Calculations with PET-OMat-S in UPET were carried out for 16 crystals of space group P-4m2. The table gives the resulting volume per atom and density. Unlike the other columns, the mean atomic mass is not obtained from the calculations but from the composition.

| crystal | mean atomic mass (u) | volume per atom (Å³) | density (g/cm³) |
|---|---|---|---|
| KLiTiN2 | 24 | 15.57 | 2.6 |
| MgZnO2 | 30 | 12.32 | 4.1 |
| TaSi5Ge6 | 63 | 22.58 | 4.6 |
| ScNbO4 | 34 | 10.98 | 5.1 |
| ZrTiO4 | 34 | 10.87 | 5.2 |
| Ga2In4Sb3As3 | 99 | 30.91 | 5.3 |
| CdSnSb2 | 119 | 36.26 | 5.4 |
| Sr3Zr3In2C2 | 79 | 24.12 | 5.4 |
| ZrSn3O8 | 48 | 14.35 | 5.5 |
| AgInTe2 | 119 | 35.04 | 5.7 |
| CrAl2FeGe2 | 51 | 15.00 | 5.7 |
| Zr2GeSnO8 | 42 | 11.46 | 6.1 |
| Cu3SnO | 65 | 14.94 | 7.2 |
| Hg2TeSe | 152 | 33.86 | 7.5 |
| Zr2NiPdSn2 | 97 | 20.55 | 7.9 |
| Hf3NbO8 | 63 | 11.18 | 9.4 |

Of the crystals in the table, CdSnSb2 has the largest volume per atom (36.26 Å³) and ZrTiO4 the smallest (10.87 Å³). On the whole, the volume per atom is larger where the mean atomic mass is higher, though the tendency is not strict. Hf3NbO8 and KLiTiN2 run against this tendency. Hf3NbO8 has the higher mean atomic mass of the two (63 u against 24 u), yet its volume per atom is smaller (11.18 Å³ against 15.57 Å³). Averaged over the 7 crystals that contain oxygen, the volume per atom is 12.30 Å³. For the others the average is 25.99 Å³.